The table gives calculated values for 8 films with (110) faces. It shows the mean nearest-neighbour distance and surface energy. We used CHGNet 0.3.0+D3(BJ) in the chgnet package for all of them.

| crystal | crystal structure | film | mean nearest-neighbour distance (Å) | surface energy (J/m²) |
|---|---|---|---|---|
| Sc2Si2O7(110) | C2/m | 10.1 Å | 1.714 | 0.9 |
| TaBiO4(110) | I4_1/amd | 10.6 Å | 1.932 | 0.8 |
| BeSe(110) | zinc blende | 5.4 Å | 2.134 | 0.7 |
| GaP(110) | zinc blende | 9.6 Å | 2.336 | 0.7 |
| MgSiAs2(110) | I-42d | 8.4 Å | 2.381 | 0.7 |
| ZnSe(110) | zinc blende | 8.0 Å | 2.419 | 0.5 |
| AlSb(110) | zinc blende | 10.9 Å | 2.627 | 0.5 |
| LiAgTe(110) | half-Heusler | 4.6 Å | 2.760 | 0.4 |

The surface energy and the mean nearest-neighbour distance tend to move in opposite directions. A crystal with a higher surface energy usually has a smaller mean nearest-neighbour distance. LiAgTe(110) has the largest mean nearest-neighbour distance in the table, at 2.760 Å. Sc2Si2O7(110) has the smallest mean nearest-neighbour distance, at 1.714 Å.